For 7 crystals that contain vanadium, the table gives the mean nearest-neighbour distance and elastic constant C44 as calculated with rVV10 in the unnamed code. The mean atomic mass needs no calculation, since the formula fixes it.

```
crystal   structure  mean atomic mass (u)  mean nearest-neighbour distance (Å)  C44 (GPa)
V2Pd3S8       P-3m1                 52.12                               2.2096       10.7
VW3Se2S6       P3m1                 79.40                               2.4468       12.4
NbVS4         P-6m2                 45.35                               2.4484        6.4
VCl2      CdI2 type                 40.61                               2.5049        8.5
V2TeSe2S       P3m1                 69.91                               2.5108       12.1
VSbS4         P-6m2                 50.16                               2.5547        2.8
VCrTe4        P-3m1                102.22                               2.7332       15.8
```

The elastic constant C44 ranges from 2.8 GPa for VSbS4 to 15.8 GPa for VCrTe4. In most cases, a higher mean atomic mass goes together with a higher elastic constant C44. One departure is seen for VSbS4, whose mean atomic mass of 50.16 u is higher than the 40.61 u of VCl2, while its elastic constant C44 of 2.8 GPa is lower than the 8.5 GPa of VCl2.